Crystals of space group P-4m2: volume per atom, band gap and formation energy

We calculate the volume per atom, band gap and formation energy of 20 crystals of space group P-4m2 with LDA, running GPAW 26.7.0, and collect the results in this table. Unlike the other columns, the mean atomic mass follows from the formula rather than from the calculations. Measured band gaps are usually larger than those that LDA gives. Measured volumes are usually slightly larger than those from LDA, and measured densities slightly lower.

```
crystal       volume per atom (Å³)  band gap (eV)  mean atomic mass (u)  formation energy (eV/atom)
ZnHg3Te4                    31.464           0.00                147.19                       -0.21
FePd3Pt4                    14.114           0.00                144.43                       -0.08
HgCdSe2                     27.496           0.00                117.74                       -0.38
Ge3Pb                       26.146           0.00                106.27                        0.17
Ba3Sr3SnPbO2                28.358           0.00                103.28                       -1.61
Ga3InAs4                    23.490           0.15                 77.96                       -0.28
Zn3HgS4                     19.877           1.12                 65.62                       -0.74
GaSbP2                      23.845           0.00                 63.36                        0.17
GaInP2                      22.238           0.93                 61.62                       -0.29
HfSnO4                      10.858           2.04                 60.20                       -2.88
HfSiC2                      12.698           0.00                 57.65                        0.04
GaBAs2                      17.499           0.26                 57.59                        0.02
Ga3InP4                     21.143           1.28                 55.99                       -0.33
ZrHfO4                      10.632           4.21                 55.62                       -3.87
ZnSnO2                      14.122           0.00                 54.02                       -1.34
Si5Ge3                      20.629           0.35                 44.79                        0.02
YNbO4                       10.858           1.69                 40.97                       -3.40
ZrGeO4                      10.157           1.16                 37.98                       -2.71
Be2SeS                      15.136           2.24                 32.26                       -1.00
NbAlO4                       9.423           2.32                 30.65                       -3.07
```

In most cases, a crystal whose volume per atom is larger also has a higher mean atomic mass. GaInP2 and FePd3Pt4 run against this tendency: GaInP2 has the larger volume per atom (22.238 Å³ against 14.114 Å³), yet its mean atomic mass is lower (61.62 u against 144.43 u). A further exception involves Si5Ge3 and HfSnO4. Si5Ge3 has the larger volume per atom (20.629 Å³ against 10.858 Å³), but its mean atomic mass is lower (44.79 u against 60.20 u). With volumes per atom of 14.114 Å³ and 14.122 Å³, FePd3Pt4 and ZnSnO2 are almost alike in this respect. Their mean atomic masses, 144.43 u and 54.02 u, are not.